## Computed lattice parameter c, volume per atom and band gap of crystals of space group P2/m that contain selenium

The following table gives the lattice parameter c, volume per atom and band gap for 7 crystals of space group P2/m that contain selenium. These values come from r2SCAN calculations carried out in GPAW. The mean atomic mass follows from the formula alone and does not depend on the calculations.

| crystal | c (Å) | volume per atom (Å³) | mean atomic mass (u) | band gap (eV) |
|---|---|---|---|---|
| SnPb5Se6 | 10.6431 | 29.00 | 135.71 | 0.3 |
| NaSbTeSe | 7.7645 | 28.96 | 87.83 | 0.7 |
| Sn3Pb5Se8 | 9.6416 | 28.57 | 126.49 | 0.0 |
| CaY2Se4 | 7.1842 | 28.40 | 76.25 | 1.5 |
| Ge2Sn4Te3Se3 | 10.5353 | 27.88 | 103.32 | 0.0 |
| MnGaSe2I | 8.0117 | 27.28 | 81.90 | 0.7 |
| GaInTeSe | 10.2962 | 25.59 | 97.78 | 0.0 |

Where the mean atomic mass is higher, the lattice parameter c is usually larger too. NaSbTeSe departs from this trend. Its mean atomic mass is higher than that of MnGaSe2I (87.83 u against 81.90 u), yet its lattice parameter c is smaller (7.7645 Å against 8.0117 Å). The lattice parameter c spans from 7.1842 Å for CaY2Se4 to 10.6431 Å for SnPb5Se6. Separating the 3 crystals that contain tin from the rest gives a mean lattice parameter c of 10.2733 Å for this group and 8.3141 Å for the remainder.